Calculations with VASP 6.6.1 at the r2SCAN level furnish the maximum atomic spin moments of the 14 crystals of four elements collected in the following table. The geometries used here are those obtained from an earlier relaxation with PBE+U. The mean atomic mass is not a result of the calculations but follows directly from the chemical formula.

| crystal | structure | max. spin moment of an atom (μB) | mean atomic mass (u) |
|---|---|---|---|
| RbLiVO3 | Cmcm | 1.0 | 31.9 |
| Mn3CdRu4O12 | Im-3 | 3.9 | 43.7 |
| V8Co2O15F5 | Amm2 | 2.6 | 28.7 |
| Cd4Fe6MoO16 | C2 | 4.0 | 42.1 |
| Li6MnB4O10 | P-1 | 4.6 | 14.3 |
| K2NiHgF6 | Fm-3m | 1.7 | 45.1 |
| VAg2GeO5 | P4/nmm | 1.0 | 46.6 |
| CsMnCoF5 | Imma | 4.6 | 42.7 |
| Co2TeS2O8 | C2/c | 2.7 | 33.7 |
| Cr2Ga2Sb2O9 | Pbam | 2.8 | 42.1 |
| LiCrAs2O7 | C2 | 2.9 | 29.2 |
| Sr2CrAsO6 | Fm-3m | 2.8 | 39.8 |
| CaLaFe3O7 | Cmm2 | 3.9 | 38.2 |
| Sr4Ni6WO16 | Fmm2 | 1.8 | 42.3 |

Within this table, the maximum atomic spin moment and the mean atomic mass show no clear relation to one another. Those crystals that contain manganese, 3 in number, average 4.4 μB in maximum atomic spin moment, whereas the rest average 2.5 μB.